Listed below are the ionisation energy and electron affinity of 6 sheets that contain selenium. All values were calculated with revPBE+D3(BJ) using CP2K. Structures relaxed beforehand with PBE+D3(BJ) were used.

| crystal | form | ionisation energy (eV) | electron affinity (eV) |
|---|---|---|---|
| In6Te2Se3S | single layer | 5.7 | 4.098 |
| BiSbSe3 | 2 layers | 5.3 | 4.779 |
| BiSb3Te4Se2 | single layer | 5.0 | 4.201 |
| GaSe | turned 180°, Se over Se | 5.5 | 3.799 |
| GeAsSe | 2 layers | 5.5 | 3.820 |
| GeSnSe4 | 2 layers | 5.8 | 5.688 |

Among the crystals listed, the ionisation energy is highest for GeSnSe4 at 5.8 eV and lowest for BiSb3Te4Se2 at 5.0 eV. No clear relation between the ionisation energy and the electron affinity is seen in this table.